# Computed density and mean nearest-neighbour distance of crystals that contain indium

The density and mean nearest-neighbour distance shown here for 17 crystals that contain indium were obtained by calculation, with PBE as the method and VASP as the program.

| crystal | structure | density (g/cm³) | mean nearest-neighbour distance (Å) |
|---|---|---|---|
| Lu2GaInO6 | P-3m1 | 7.6 | 2.154 |
| Sc2GaIn3N6 | P4mm | 6.7 | 2.214 |
| InAgSi2O6 | I-42m | 6.6 | 1.931 |
| AlIn3Bi4 | P-43m | 6.5 | 2.869 |
| ZnIn6GeN8 | P3m1 | 6.5 | 2.040 |
| In3PN2 | Cm | 5.8 | 2.259 |
| Sc2GaInCd2O8 | C2/m | 5.6 | 2.106 |
| Ba6In5N | R-3c | 5.3 | 2.922 |
| In6As3P2N | P31m | 5.3 | 2.445 |
| Al2GaInN4 | P1 | 5.0 | 1.949 |
| In3BAs2P2 | Cm | 5.0 | 2.333 |
| Al2Ga3In5As10 | Pm | 5.0 | 2.543 |
| In5P4N | R3m | 4.9 | 2.459 |
| AlGa2InAsP3 | Cm | 4.1 | 2.424 |
| Li5In3O4 | Pm | 4.0 | 1.932 |
| Al3InAs2P2 | Fmm2 | 3.6 | 2.439 |
| NbInO4 | Imm2 | 3.6 | 1.937 |

The largest mean nearest-neighbour distance in the table belongs to Ba6In5N, at 2.922 Å, and the smallest to InAgSi2O6, at 1.931 Å. In this set, the mean nearest-neighbour distance does not follow the density in any recognisable way. A close match in density does not guarantee one in mean nearest-neighbour distance. InAgSi2O6 and AlIn3Bi4, at 6.6 g/cm³ and 6.5 g/cm³, have mean nearest-neighbour distances of 1.931 Å and 2.869 Å.